This table holds calculated transverse speed of sound, Poisson's ratio, shear modulus and mean nearest-neighbour distance for 11 crystals that contain aluminium. The method was PET-MAD-S 1.6, run in UPET.

```json
[
  {"crystal": "AlAg6Bi (Pmm2)", "transverse speed of sound (km/s)": 1.343, "Poisson's ratio": 0.4024, "shear modulus (GPa)": 17.6, "mean nearest-neighbour distance (Å)": 2.869},
  {"crystal": "Al3In2Sb2P3 (Cm)", "transverse speed of sound (km/s)": 2.747, "Poisson's ratio": 0.2799, "shear modulus (GPa)": 31.3, "mean nearest-neighbour distance (Å)": 2.478},
  {"crystal": "Al3Ag (Cu3Au type)", "transverse speed of sound (km/s)": 2.714, "Poisson's ratio": 0.3327, "shear modulus (GPa)": 35.9, "mean nearest-neighbour distance (Å)": 2.834},
  {"crystal": "TiAl2Ag (P4/mmm)", "transverse speed of sound (km/s)": 2.758, "Poisson's ratio": 0.3013, "shear modulus (GPa)": 41.0, "mean nearest-neighbour distance (Å)": 2.814},
  {"crystal": "Al3Ga2InP6 (P31m)", "transverse speed of sound (km/s)": 3.638, "Poisson's ratio": 0.2583, "shear modulus (GPa)": 44.9, "mean nearest-neighbour distance (Å)": 2.380},
  {"crystal": "YAl3In4N8 (Cm)", "transverse speed of sound (km/s)": 3.419, "Poisson's ratio": 0.3140, "shear modulus (GPa)": 65.7, "mean nearest-neighbour distance (Å)": 1.996},
  {"crystal": "Ti4AlBiC2 (P-6m2)", "transverse speed of sound (km/s)": 3.495, "Poisson's ratio": 0.2468, "shear modulus (GPa)": 76.5, "mean nearest-neighbour distance (Å)": 2.341},
  {"crystal": "AlGaIn2N4 (Pm)", "transverse speed of sound (km/s)": 3.615, "Poisson's ratio": 0.2918, "shear modulus (GPa)": 78.8, "mean nearest-neighbour distance (Å)": 1.965},
  {"crystal": "LaScAlN3 (P3m1)", "transverse speed of sound (km/s)": 3.815, "Poisson's ratio": 0.2868, "shear modulus (GPa)": 82.5, "mean nearest-neighbour distance (Å)": 2.262},
  {"crystal": "Hf3TiAl2C2 (P-6m2)", "transverse speed of sound (km/s)": 3.604, "Poisson's ratio": 0.1683, "shear modulus (GPa)": 113.2, "mean nearest-neighbour distance (Å)": 2.395},
  {"crystal": "Sc3AlInN5 (Cm)", "transverse speed of sound (km/s)": 5.168, "Poisson's ratio": 0.2194, "shear modulus (GPa)": 139.7, "mean nearest-neighbour distance (Å)": 2.162}
]
```

Here transverse speed of sound and shear modulus mostly rise together. A higher transverse speed of sound usually comes with a higher shear modulus. Compare Al3Ga2InP6 and Ti4AlBiC2. Al3Ga2InP6 has the higher transverse speed of sound, 3.638 km/s against 3.495 km/s. But its shear modulus, 44.9 GPa, is lower than the 76.5 GPa of Ti4AlBiC2. Of all the crystals here, Sc3AlInN5 has the highest transverse speed of sound: 5.168 km/s. At the other end sits AlAg6Bi, with 1.343 km/s.